### Calculated electron affinity, ionisation energy and band gap of films with (11-20) faces

The table below lists the electron affinity, ionisation energy and band gap of 10 films with (11-20) faces, as calculated with PBE in GPAW 26.7.0. A prior relaxation with PBEsol provided the crystal structures on which these calculations are based.

| crystal | crystal structure | film | electron affinity (eV) | ionisation energy (eV) | band gap (eV) |
|---|---|---|---|---|---|
| GaInSb2(11-20) | P3m1 | 4.5 Å | 3.510 | 4.853 | 1.3 |
| In2SbP(11-20) | R3m | 8.7 Å | 3.705 | 4.722 | 1.0 |
| Pb2SeS(11-20) | P3m1 | 10.1 Å | 2.700 | 4.227 | 1.5 |
| InAlN2(11-20) | R3m | 4.9 Å | 4.332 | 4.881 | 0.5 |
| ZnCdSe2(11-20) | P3m1 | 4.1 Å | 3.536 | 5.941 | 2.4 |
| Ga2In2Sb3P(11-20) | – | 9 Å, P at the surface | 3.865 | 4.968 | 1.1 |
| Zn2SeS(11-20) | R3m | 3.9 Å | 2.960 | 5.893 | 2.9 |
| AlIn2As3(11-20) | P3m1 | 8.4 Å | 3.771 | 4.958 | 1.2 |
| Si5Sn(11-20) | P3m1 | 4.0 Å, H-capped | 2.841 | 4.999 | 2.2 |
| CsBrF6(11-20) | R-3 | 8.0 Å | 4.365 | 8.313 | 3.9 |

Among all entries, CsBrF6(11-20) shows the largest band gap and InAlN2(11-20) the smallest band gap, with values of 3.9 eV and 0.5 eV respectively. As a broad tendency, the crystals with a higher ionisation energy are also the ones with a larger band gap, though not in every case. Not every pair fits the tendency. The ionisation energy of InAlN2(11-20) (4.881 eV) is higher than that of Pb2SeS(11-20) (4.227 eV), but the band gap of InAlN2(11-20), 0.5 eV, is smaller than the 1.5 eV found for Pb2SeS(11-20). Averaged over the 5 crystals that contain indium, the band gap is 1.0 eV. For the rest of the table the mean is 2.6 eV.